### Maximum gap near the Fermi level and distance to the site's neighbours for a set of point defects in crystals that contain germanium

This table summarises the maximum gap near the Fermi level and distance to the site's neighbours of 11 point defects in crystals that contain germanium. The values are not measured but were calculated with r2SCAN+rVV10 in VASP.

| crystal | crystal structure | defect | max. gap near the Fermi level (eV) | mean distance to neighbours (Å) |
|---|---|---|---|---|
| GeBi4Se7 | P-3m1 | Sn-doped, cell of 36 atoms | 0.208 | 2.89 |
| GeSb4Te6S | P-3m1 | Hg-doped, cell of 48 atoms | 0.406 | 3.09 |
| GeSb2Te2Se2 | R3m | P-doped, cell of 28 atoms | 0.462 | 2.88 |
| Ge4SnTe4S | R3m | I-doped, cell of 30 atoms | 0.521 | 3.03 |
| CdCu2GeS4 | Pmn2_1 | 6.25% Br | 0.562 | 2.65 |
| Sc4GeTe7 | P-3m1 | As-doped, cell of 36 atoms | 0.587 | 2.84 |
| Ge2Sb2Te5 | P-3m1 | 20% Cl | 0.635 | 2.93 |
| Ge4TeSeS2 | Pm | 25% N | 0.660 | 1.92 |
| Ge2Bi2Te5 | P-3m1 | P-doped, cell of 36 atoms | 0.772 | 2.85 |
| GeS | Pnma | Sn-doped, cell of 32 atoms | 1.298 | 2.63 |
| Ge3F8 | P2_1/c | 8.33% P | 2.626 | 1.62 |

The distance to the site's neighbours is largest for Hg-doped GeSb4Te6S, at 3.09 Å, and smallest for Ge3F8 with 8.33% P, at 1.62 Å. A larger distance to the site's neighbours is, for the most part, accompanied by a smaller maximum gap near the Fermi level. I-doped Ge4SnTe4S departs from this tendency. Its distance to the site's neighbours is larger than that of Sn-doped GeBi4Se7 (3.03 Å against 2.89 Å), yet its maximum gap near the Fermi level is larger (0.521 eV against 0.208 eV). Of the crystals in the table, 3 contain antimony. Their mean distance to the site's neighbours is 2.97 Å, while that of the remaining crystals is 2.55 Å.